We used SevenNet 0.13.0 with SevenNet-0 to calculate the density, formation energy and mean nearest-neighbour distance of 13 crystals that contain phosphorus. The table shows what came out. The mean atomic mass column is simply worked out from each formula.

```json
[
  {"crystal": "Cd2SiGeP4", "structure": "I-4", "mean atomic mass (u)": 56.18, "density (g/cm³)": 4.15, "formation energy (eV/atom)": -0.17, "mean nearest-neighbour distance (Å)": 2.360},
  {"crystal": "AlBiAsP", "structure": "P3m1", "mean atomic mass (u)": 85.46, "density (g/cm³)": 5.12, "formation energy (eV/atom)": -0.18, "mean nearest-neighbour distance (Å)": 2.549},
  {"crystal": "In8As5P3", "structure": "Pm", "mean atomic mass (u)": 86.63, "density (g/cm³)": 5.10, "formation energy (eV/atom)": -0.22, "mean nearest-neighbour distance (Å)": 2.610},
  {"crystal": "KNa5P2", "structure": "P-6m2", "mean atomic mass (u)": 27.00, "density (g/cm³)": 1.70, "formation energy (eV/atom)": -0.26, "mean nearest-neighbour distance (Å)": 2.942},
  {"crystal": "GaIn2As2P", "structure": "Imm2", "mean atomic mass (u)": 80.03, "density (g/cm³)": 5.05, "formation energy (eV/atom)": -0.26, "mean nearest-neighbour distance (Å)": 2.505},
  {"crystal": "AlBP2", "structure": "P-4m2", "mean atomic mass (u)": 24.93, "density (g/cm³)": 2.61, "formation energy (eV/atom)": -0.30, "mean nearest-neighbour distance (Å)": 2.110},
  {"crystal": "Fe4AsP", "structure": "P4mm", "mean atomic mass (u)": 54.88, "density (g/cm³)": 7.58, "formation energy (eV/atom)": -0.32, "mean nearest-neighbour distance (Å)": 2.305},
  {"crystal": "Ga4As3P", "structure": "Cm", "mean atomic mass (u)": 66.83, "density (g/cm³)": 4.84, "formation energy (eV/atom)": -0.37, "mean nearest-neighbour distance (Å)": 2.435},
  {"crystal": "Al2AsP", "structure": "R3m", "mean atomic mass (u)": 39.96, "density (g/cm³)": 3.00, "formation energy (eV/atom)": -0.57, "mean nearest-neighbour distance (Å)": 2.402},
  {"crystal": "SrCd2P2", "structure": "P-3m1", "mean atomic mass (u)": 74.88, "density (g/cm³)": 5.08, "formation energy (eV/atom)": -0.61, "mean nearest-neighbour distance (Å)": 2.760},
  {"crystal": "Y3ZnTlP4", "structure": "P-43m", "mean atomic mass (u)": 73.37, "density (g/cm³)": 4.03, "formation energy (eV/atom)": -0.76, "mean nearest-neighbour distance (Å)": 2.644},
  {"crystal": "Ta5P6", "structure": "P6_3/mcm", "mean atomic mass (u)": 99.14, "density (g/cm³)": 9.83, "formation energy (eV/atom)": -0.82, "mean nearest-neighbour distance (Å)": 2.480},
  {"crystal": "Ca3In2P4", "structure": "Pnnm", "mean atomic mass (u)": 52.64, "density (g/cm³)": 3.61, "formation energy (eV/atom)": -0.83, "mean nearest-neighbour distance (Å)": 2.695}
]
```

The mean nearest-neighbour distance ranges from 2.110 Å for AlBP2 up to 2.942 Å for KNa5P2. In this table we could not see any clear relation between the mean nearest-neighbour distance and the mean atomic mass.